Listed here are 7 crystals of space group R3m with their lattice parameter a, density and density of states near the Fermi level. These are calculated values, obtained with revPBE in SIESTA 5.4.2, not measurements.

\begin{tabular}{lrrr}
\hline
crystal & a (Å) & density (g/cm³) & DOS within 0.2 eV of the Fermi level (states/eV per atom) \\
\hline
TiNbCN & 3.1037 & 6.5 & 0.36 \\
AlIn4P2N3 & 3.7583 & 5.1 & 0.08 \\
GaInSbAs & 4.4525 & 5.0 & 0.10 \\
Ge3Sn3C2 & 3.5162 & 5.8 & 0.22 \\
AuBiTeSe & 4.3668 & 9.2 & 0.28 \\
TiVCN & 2.9907 & 5.4 & 0.44 \\
TiTaCN & 3.1091 & 9.9 & 0.35 \\
\hline
\end{tabular}

Among these crystals the density of states near the Fermi level is highest for TiVCN and lowest for AlIn4P2N3, with values of 0.44 states/eV per atom and 0.08 states/eV per atom. The lattice parameter a and the density of states near the Fermi level tend to run in opposite directions here. Where the lattice parameter a is larger, the density of states near the Fermi level is mostly lower.

Compare GaInSbAs with AlIn4P2N3: the lattice parameter a of GaInSbAs is larger (4.4525 Å against 3.7583 Å), while its density of states near the Fermi level is higher (0.10 states/eV per atom against 0.08 states/eV per atom). This runs against the tendency. Averaged over the 3 crystals that contain titanium, the density of states near the Fermi level is 0.38 states/eV per atom, compared with 0.17 states/eV per atom for the rest. Consider TiVCN 0.44 states/eV per atom, TiNbCN 0.36 states/eV per atom, TiTaCN 0.35 states/eV per atom. Here one element moves down its group while the rest stay the same, and the density of states near the Fermi level decreases each time.